For 16 crystals that contain vanadium, the table gives the mean nearest-neighbour distance, density, elastic constant C11 and elastic constant C33, all calculated in UPET at the PET-OMAD-S level.

```
crystal            mean nearest-neighbour distance (Å)  density (g/cm³)  C11 (GPa)  C33 (GPa)
Ta3VN4 (P-6m2)                                  2.1663           13.314      577.0     733.52
Ta2V2CN (P3m1)                                  2.0673           11.348      416.4     389.28
TaV2WCN3 (P3m1)                                 2.1027           11.345      548.8     718.41
TaVCN (P31m)                                    2.1261           10.875      509.4     702.67
TaVMo2C4 (R3m)                                  2.1306            9.762      509.6     477.42
Ti2Ta2VC5 (R-3m)                                2.1506            9.369      496.4     459.05
ZrTaV2N4 (R-3m)                                 2.1155            9.124      404.7     344.01
Ta2NbV3C6 (P-6)                                 2.0158            8.580      382.6     572.44
V2Sn (I4/mmm)                                   2.6306            7.938      218.6     252.30
V2Ga (I4/mmm)                                   2.5526            7.030      214.9     247.93
ZrVN2 (R-3m)                                    2.1340            7.013      427.5     390.97
Ti3V3GaGe (R3)                                  2.4859            6.390      202.9     188.87
NbVSi (P3m1)                                    2.4527            6.114      197.0     241.32
TiTaVAl5 (P4/mmm)                               2.7142            5.608      181.4     192.92
Ba2ScVN4 (P4mm)                                 2.1352            5.582      162.4     122.70
Ti2VC3 (P-3m1)                                  2.1049            5.347      460.0     433.45
```

Crystals with a higher elastic constant C11 tend to have a higher elastic constant C33 as well. ZrVN2 doesn't follow this tendency: its elastic constant C11 is higher than that of Ta2NbV3C6 (427.5 GPa against 382.6 GPa), yet its elastic constant C33 is lower (390.97 GPa against 572.44 GPa). The elastic constant C33 ranges from 122.70 GPa for Ba2ScVN4 up to 733.52 GPa for Ta3VN4. The mean elastic constant C33 is 509.97 GPa across the 9 crystals that contain tantalum, compared with 268.22 GPa across the others.